Calculated values of the densities of states near the Fermi level are presented for 10 crystals that contain ruthenium. The calculations were carried out with SIESTA 5.4.2 at the PBEsol level. Structural relaxation was carried out beforehand at the r2SCAN level. The mean atomic mass is not a calculated quantity but follows directly from the chemical formula.

```
crystal      structure  DOS within 0.2 eV of the Fermi level (states/eV per atom)  mean atomic mass (u)
Zr3Ru2MoSi3       Amm2                                                        0.4                  72.9
NiRuGe4           R-3m                                                        0.5                  75.0
Ca2LiRuO6         I4/m                                                        0.5                  28.4
TiRuWC           P-6m2                                                        0.5                  86.2
RuWCN           P6_3mc                                                        0.6                  77.7
Ta2NbRu3        P4/mmm                                                        0.7                 126.3
Ru2Mo             C2/m                                                        0.8                  99.4
CuRu5            P-6m2                                                        0.9                  94.8
TaNbRu2         P4/mmm                                                        0.9                 119.0
Ta2NbRu4W         P4mm                                                        0.9                 130.4
```

In broad terms, the density of states near the Fermi level tends to be higher where the mean atomic mass is higher. Ta2NbRu3 and CuRu5 run counter to this tendency. The mean atomic mass of Ta2NbRu3 (126.3 u) exceeds that of CuRu5 (94.8 u), whereas the density of states near the Fermi level of Ta2NbRu3 (0.7 states/eV per atom) is lower than that of CuRu5 (0.9 states/eV per atom). A mean density of states near the Fermi level of 0.8 states/eV per atom is obtained for the 3 crystals that contain niobium, as opposed to 0.6 states/eV per atom for the rest of the set.